Calculations with PBEsol in VASP 6.6.1 gave the volume per atom and density of states near the Fermi level shown here. The table contains 6 crystals of space group Pmn2_1.

```
crystal  volume per atom (Å³)  DOS within 0.2 eV of the Fermi level (states/eV per atom)
LaTiSi2                  19.2                                                      0.680
TaSeO                    16.6                                                      0.566
AuRuGe2                  16.1                                                      0.330
IrRuGe2                  14.7                                                      0.356
TiWSi2                   14.3                                                      0.487
ZnSiB2C                  12.4                                                      0.112
```

A higher density of states near the Fermi level tends to go with a larger volume per atom. The rule does not hold for every pair. TiWSi2 and AuRuGe2 go against this tendency. TiWSi2 has the higher density of states near the Fermi level of the two (0.487 states/eV per atom against 0.330 states/eV per atom). Yet its volume per atom is smaller (14.3 Å³ against 16.1 Å³).